The formation energy, volume per atom, bulk modulus and Young's modulus of 6 crystals of 5 elements, calculated at the LDA level with VASP, are listed in the table. Calculated with LDA, volumes typically fall a little below the measured ones, so the densities are slightly too high.

```
crystal               formation energy (eV/atom)  volume per atom (Å³)  bulk modulus (GPa)  Young's modulus (GPa)
BaSrTiSnO6 (Pmmm)                          -3.08                12.669               181.8                    270
AlGaIn2Sb2As2 (Pmm2)                       -0.16                27.767                56.9                     72
ZrHfSiGeO8 (I-4m2)                         -3.29                10.993               233.2                    263
BaCaTiRuO6 (Pmmm)                          -2.86                11.661               207.4                    247
AlGaIn2Sb3As (Pmm2)                        -0.12                29.357                53.0                     68
AlGaIn2SbAs3 (Pm)                          -0.21                26.139                61.4                     79
```

The volumes per atom range from 10.993 Å³ for ZrHfSiGeO8 to 29.357 Å³ for AlGaIn2Sb3As. The order of the crystals with respect to volume per atom is reversed exactly in their order with respect to bulk modulus. When the crystals are divided according to whether they contain indium, mean volumes per atom of 27.754 Å³ (for the 3 that do) and 11.774 Å³ (for the others) are obtained.